For 10 crystals that contain lead we computed the density and mean nearest-neighbour distance with PBEsol in VASP, and the results are collected in the table. The mean atomic mass is included for reference and is simply worked out from the formula of each crystal.

| crystal | structure | density (g/cm³) | mean atomic mass (u) | mean nearest-neighbour distance (Å) |
|---|---|---|---|---|
| ZnPb3 | Cu3Au type | 10.6 | 171.7 | 3.363 |
| LaAuPb | P6_3mc | 11.4 | 181.0 | 2.971 |
| Zn4PbSe5 | I4/mmm | 7.0 | 86.4 | 2.593 |
| Ge3Pb4C | Amm2 | 7.8 | 132.3 | 2.523 |
| CaW2PbS6 | P4/mmm | 6.5 | 80.7 | 2.514 |
| Pb6C5 | C2/m | 11.1 | 118.5 | 2.459 |
| SiSnPbC | Pm | 6.8 | 91.5 | 2.356 |
| RbPb2IO6 | Fm-3m | 7.5 | 72.3 | 2.172 |
| Zr2SnPbO8 | Cmm2 | 6.8 | 53.0 | 2.088 |
| PbGeO3 | C2/m | 7.9 | 65.6 | 1.940 |

Among these crystals, PbGeO3 has the smallest mean nearest-neighbour distance, 1.940 Å, while ZnPb3 has the largest mean nearest-neighbour distance, 3.363 Å. There is a tendency in the table: a higher mean atomic mass mostly comes with a larger mean nearest-neighbour distance. An example that breaks the trend is Pb6C5, which has a higher mean atomic mass than Zn4PbSe5 (118.5 u and 86.4 u) but a mean nearest-neighbour distance that is smaller (2.459 Å and 2.593 Å).